# Films with (001) faces: minimum direct gap, electron affinity and ionisation energy

The table below lists the minimum direct gap, electron affinity and ionisation energy of 7 films with (001) faces. All values were calculated with PBE in PySCF. Be aware that the structures were not relaxed with the same method. The relaxation was done earlier with r2SCAN.

<table>
<tr><th>crystal</th><th>crystal structure</th><th>film</th><th>minimum direct gap (eV)</th><th>electron affinity (eV)</th><th>ionisation energy (eV)</th></tr>
<tr><td>LiBr(001)</td><td>rock salt</td><td>13.8 Å</td><td>5.056</td><td>1.85</td><td>6.862</td></tr>
<tr><td>BaSe(001)</td><td>rock salt</td><td>6.7 Å</td><td>2.243</td><td>1.94</td><td>4.184</td></tr>
<tr><td>SrTe(001)</td><td>rock salt</td><td>13.4 Å</td><td>2.068</td><td>2.05</td><td>4.116</td></tr>
<tr><td>BaO2(001)</td><td>I4/mmm</td><td>13.7 Å</td><td>2.253</td><td>2.17</td><td>4.424</td></tr>
<tr><td>CsI3(001)</td><td>Pnma</td><td>10.1 Å</td><td>1.857</td><td>4.06</td><td>5.910</td></tr>
<tr><td>InAs(001)</td><td>Pa-3</td><td>11.3 Å</td><td>0.394</td><td>4.26</td><td>4.652</td></tr>
<tr><td>SnS2(001)</td><td>Fd-3m</td><td>10.5 Å</td><td>0.900</td><td>5.00</td><td>5.902</td></tr>
</table>

The electron affinity mostly runs against the minimum direct gap. Crystals whose minimum direct gap is larger generally show a smaller electron affinity. There are exceptions, BaO2(001) among them. Its minimum direct gap (2.253 eV) is larger than that of BaSe(001) (2.243 eV), while its electron affinity (2.17 eV) is larger than that of BaSe(001) (1.94 eV). The minimum direct gap spans a range from 0.394 eV for InAs(001) up to 5.056 eV for LiBr(001), which mark the smallest and largest values in the set.